For 9 crystals of three elements, the density and density of states near the Fermi level were calculated with WC using SIESTA 5.4.2, and the results are given below.

```
crystal            density (g/cm³)  DOS within 0.2 eV of the Fermi level (states/eV per atom)
BaHg2As2 (I4/mmm)             9.15                                                       0.21
Ag3BO3 (R32)                  7.09                                                       0.23
NiSi2P3 (Imm2)                3.33                                                       0.24
In4AuPd (P4/mmm)              9.24                                                       0.35
AlNiCu2 (F-43m)               7.55                                                       0.40
NiCu3As2 (P-4m2)              8.15                                                       0.41
Ti3TaSi4 (Pmmm)               6.20                                                       0.58
GaInBi2 (R-3m)                8.88                                                       0.60
Mn2Fe3Ni (P4/mmm)             8.53                                                       1.40
```

Comparing the density with the density of states near the Fermi level across the table reveals no clear pattern. The highest density of states near the Fermi level belongs to Mn2Fe3Ni, at 1.40 states/eV per atom, while BaHg2As2 has the lowest, at 0.21 states/eV per atom.